For 10 crystals that contain chromium, the formation energy and maximum atomic spin moment were calculated with PBEsol using VASP, and the results are given below. Calculations like these do not tell whether every listed crystal can be made. Some have never been made and exist only on paper.

| crystal | structure | formation energy (eV/atom) | max. spin moment of an atom (μB) |
|---|---|---|---|
| Na2CrNiF7 | Imma | -2.451 | 2.8 |
| Sr2CrCuO4 | P4/mmm | -2.010 | 3.1 |
| Cr2MoO9 | Cmmm | -1.535 | 0.1 |
| TiCrWN3 | P-3m1 | -0.857 | 2.0 |
| TiCrB3 | Cmcm | -0.617 | 1.1 |
| YCrGe3 | P6_3/mmc | -0.412 | 1.4 |
| VCrSe2 | P-3m1 | -0.368 | 3.0 |
| CrGe2Se2S | Immm | -0.216 | 3.6 |
| HfCr4C5 | R-3m | -0.071 | 1.4 |
| CrMoAs4 | P2/m | -0.065 | 2.2 |

The formation energy does not follow the maximum atomic spin moment in any clear way here. The largest maximum atomic spin moment in the table belongs to CrGe2Se2S (3.6 μB), the smallest to Cr2MoO9 (0.1 μB).